The table covers 8 point defects in crystals that contain indium. For each one it lists the outward shift of the neighbours and maximum shift of a host atom, as calculated in SevenNet 0.13.0 with SevenNet-l3i5.

| crystal | crystal structure | defect | mean outward shift of neighbours (Å) | max. shift of a host atom (Å) |
|---|---|---|---|---|
| LiIn | CsCl type | In vacancy, cell of 31 atoms | −0.07 | 0.07 |
| InAs | zinc blende | As-on-In antisite, cell of 32 atoms | −0.10 | 0.10 |
| GaIn3P4 | P-43m | Ga-on-P antisite, cell of 32 atoms | 0.06 | 0.14 |
| InHg | R-3m | Hg vacancy, cell of 31 atoms | 0.04 | 0.30 |
| Al2GaIn3N6 | Cm | In vacancy (site 3 of 3), cell of 23 atoms | 0.12 | 0.37 |
| In2Si2O7 | C2/m | O vacancy (site 1 of 3), cell of 32 atoms | 0.01 | 0.59 |
| InN | wurtzite | In vacancy, cell of 35 atoms | 0.32 | 0.68 |
| AlIn2Sb2As | P3m1 | Sb vacancy (next to 4 In), cell of 23 atoms | −0.50 | 0.70 |

If we sort the table by maximum shift of a host atom, the Sb vacancy in AlIn2Sb2As comes out on top with 0.70 Å and the In vacancy in LiIn at the bottom with 0.07 Å. If you look for a link between outward shift of the neighbours and maximum shift of a host atom in these data, you will not find a clear one.